# Volume per atom, band gap and lattice parameter c of crystals of space group P-3m1 that contain hydrogen

The following table holds 8 crystals of space group P-3m1 that contain hydrogen. For each of them the volume per atom, band gap and lattice parameter c were calculated with r2SCAN+rVV10, and the program used was VASP.

| crystal | volume per atom (Å³) | band gap (eV) | c (Å) |
|---|---|---|---|
| MgH2O2 | 7.733 | 5.3 | 4.579 |
| HC | 6.313 | 3.9 | 4.569 |
| NiH2O2 | 7.436 | 2.5 | 4.430 |
| SiH | 16.034 | 2.2 | 4.959 |
| GeH | 17.005 | 1.3 | 4.882 |
| FeH2O2 | 8.025 | 0.9 | 4.435 |
| BaGa2H2 | 17.175 | 0.0 | 4.899 |
| CoH2O2 | 7.608 | 0.0 | 4.512 |

The lattice parameter c ranges from 4.430 Å for NiH2O2 up to 4.959 Å for SiH. If we compare two crystals, the one with the larger lattice parameter c will in most cases also have the larger volume per atom. HC and FeH2O2 go against this. Although HC has the larger lattice parameter c of the two (4.569 Å and 4.435 Å), its volume per atom of 6.313 Å³ is smaller than the 8.025 Å³ of FeH2O2. The mean lattice parameter c is 4.489 Å for the 4 crystals that contain oxygen and 4.827 Å for all the others.